## On the lattice parameter c and phonon-limited hole mobility at 300 K of crystals of space group P-3m1

In this table you will find 7 crystals of space group P-3m1. I computed their lattice parameter c and phonon-limited hole mobility at 300 K with PBEsol, running Quantum ESPRESSO 7.5. The mobility also draws on other calculations: HSE06 bands from VASP, and GGA electron–phonon couplings from Quantum ESPRESSO.

```
crystal,c (Å),hole mobility at 300 K (cm²/(V s))
Sc2AlN3,7.475,386.17
Y2AlN3,7.902,246.78
Mg3Sb2,7.175,243.58
Zr2SN2,6.371,207.89
Ca3Sb2,6.753,122.75
Li2ZrN2,5.420,78.34
MgAl2C2,5.772,55.44
```

Of the crystals in the table, Sc2AlN3 has the highest phonon-limited hole mobility at 300 K (386.17 cm²/(V s)) and MgAl2C2 the lowest (55.44 cm²/(V s)). If I compare two crystals from the table, the one with the higher phonon-limited hole mobility at 300 K more often than not has the larger lattice parameter c. Compare Sc2AlN3 and Y2AlN3. The phonon-limited hole mobility at 300 K is 386.17 cm²/(V s) for Sc2AlN3 and 246.78 cm²/(V s) for Y2AlN3, the lattice parameter c 7.475 Å and 7.902 Å. Here the crystal with the higher phonon-limited hole mobility at 300 K has the smaller lattice parameter c, contrary to the trend.